All values in the table were calculated with PBE using the unnamed plane-wave code. They cover the volume per atom, Debye temperature and Poisson's ratio of 12 crystals that contain indium.

\begin{tabular}{lrrr}
\hline
crystal & volume per atom (Å³) & elastic Debye temperature (K) & Poisson's ratio \\
\hline
InPb (R-3m) & 30.0 & 103 & 0.4002 \\
Li7InO4 (C2/m) & 13.2 & 300 & 0.3786 \\
ScIn2N3 (Cmc2\_1) & 15.5 & 394 & 0.3303 \\
ScInO3 (R-3c) & 12.7 & 464 & 0.3218 \\
ScAlIn2N4 (P-42m) & 14.2 & 459 & 0.3193 \\
InN (zinc blende) & 16.1 & 368 & 0.3137 \\
AlInO3 (C2/m) & 12.2 & 512 & 0.3014 \\
YAlIn2N4 (Cmmm) & 12.3 & 522 & 0.2777 \\
In2PO5 (P-1) & 13.1 & 399 & 0.2724 \\
ScAl2InO6 (R3) & 10.3 & 665 & 0.2680 \\
Ga3InSb2As2 (Fmm2) & 28.3 & 257 & 0.2476 \\
Sc3InN4 (Cmmm) & 11.9 & 703 & 0.2261 \\
\hline
\end{tabular}

InPb has the largest volume per atom in the table (30.0 Å³), and ScAl2InO6 has the smallest volume per atom (10.3 Å³). Volume per atom and Debye temperature mostly move in opposite directions in this set. ScIn2N3 and Li7InO4 do not follow this: ScIn2N3 has the larger volume per atom (15.5 Å³ against 13.2 Å³), but its Debye temperature is higher (394 K against 300 K). Averaged over the 5 crystals that contain oxygen, the volume per atom is 12.3 Å³, against 18.3 Å³ for the rest.